**Layer spacing and mean nearest-neighbour distance of sheets that contain boron**

The values of layer spacing and mean nearest-neighbour distance shown here for 7 sheets that contain boron were obtained from calculations with LDA, run in CP2K.

| crystal | form | layer spacing (Å) | mean nearest-neighbour distance (Å) |
|---|---|---|---|
| NiBBiN | 2 layers | 7.793 | 1.86 |
| GaB3AsN3 | 2 layers | 6.648 | 1.56 |
| B2TeC | 2 layers | 6.250 | 1.78 |
| B4PN3 | 5 layers | 3.862 | 1.50 |
| BAs | 2 layers | 3.634 | 1.93 |
| BN | 2 layers | 3.258 | 1.44 |
| BSb | turned 180°, Sb over a hollow | 2.581 | 2.00 |

Among these crystals, BSb has the largest mean nearest-neighbour distance, 2.00 Å, and BN has the smallest, 1.44 Å. Within this set, there is no evident tendency linking mean nearest-neighbour distance with layer spacing.